**Calculated lattice parameter c, density and mean nearest-neighbour distance of crystals of space group Pmmn that contain silver**

For 6 crystals of space group Pmmn that contain silver, the table gives the lattice parameter c, density and mean nearest-neighbour distance. These are calculated values, obtained with EAM in LAMMPS.

\begin{tabular}{lrrr}
\hline
crystal & c (Å) & density (g/cm³) & mean nearest-neighbour distance (Å) \\
\hline
TiAgPd2 & 4.8724 & 9.4 & 2.8069 \\
CuAg & 4.7729 & 9.5 & 2.7000 \\
AgPd & 4.8934 & 11.3 & 2.7869 \\
AlAg3 & 4.9637 & 8.5 & 2.8556 \\
Co3Ag & 4.6333 & 9.2 & 2.5514 \\
Ag3Au & 5.0024 & 12.8 & 2.8525 \\
\hline
\end{tabular}

The lattice parameter c ranges from 4.6333 Å for Co3Ag up to 5.0024 Å for Ag3Au. On the whole, the mean nearest-neighbour distance is larger where the lattice parameter c is larger, although this is a tendency and not a strict rule. AgPd and TiAgPd2 go against the tendency. Although the lattice parameter c of AgPd is larger (4.8934 Å versus 4.8724 Å), its mean nearest-neighbour distance is smaller than that of TiAgPd2 (2.7869 Å versus 2.8069 Å).